### Longitudinal speed of sound, Young's modulus and transverse speed of sound of crystals of 5 elements

All entries are calculated values: the longitudinal speed of sound, Young's modulus and transverse speed of sound of 16 crystals of 5 elements, computed with rigid-ion Morse using LAMMPS.

```
crystal                 longitudinal speed of sound (km/s)  Young's modulus (GPa)  transverse speed of sound (km/s)
MgZn3Si2Ge2O12 (P1)                                    5.1                     94                               3.0
Mg3ZnSiGeO8 (P3m1)                                     6.1                     83                               2.8
BaSrTiSnO6 (P4_2/mmc)                                  6.7                    225                               3.8
BaSrTiSnO6 (F-43m)                                     6.7                    229                               3.8
BaSrZrSnO6 (P4mm)                                      6.9                    245                               4.0
Ba2SrZrTi2O9 (P-3m1)                                   7.0                    228                               3.9
BaSrZrTiO6 (P4/nmm)                                    7.1                    229                               4.0
BaSr2Zr2SnO9 (Cmmm)                                    7.2                    246                               4.1
BaSrZrTiO6 (Pmmm)                                      7.3                    241                               4.1
TiZn3NiSiO8 (R3m)                                      7.3                    220                               4.0
Zn4SiGeSn2O12 (R3)                                     7.3                    264                               3.9
MgZnSi2GeO8 (Cm)                                       7.7                    210                               4.4
Mg4SiGeSn2O12 (R3)                                     8.2                    258                               4.4
ZrTiSiSnO8 (P-1)                                       8.9                    315                               4.8
TiSi2Ge4SnO16 (Pmm2)                                   9.0                    350                               5.0
Ca4Ti2SiGeO12 (I4/mmm)                                 9.0                    281                               5.1
```

Averaged over the 5 crystals that contain zinc, the longitudinal speed of sound is 6.7 km/s. For the remaining crystals the mean is 7.6 km/s. A higher longitudinal speed of sound is, for most entries, accompanied by a higher transverse speed of sound. Zn4SiGeSn2O12 and BaSrZrSnO6 run counter to this tendency. With 7.3 km/s, Zn4SiGeSn2O12 has a higher longitudinal speed of sound than BaSrZrSnO6 with 6.9 km/s, but a lower transverse speed of sound: 3.9 km/s compared with 4.0 km/s.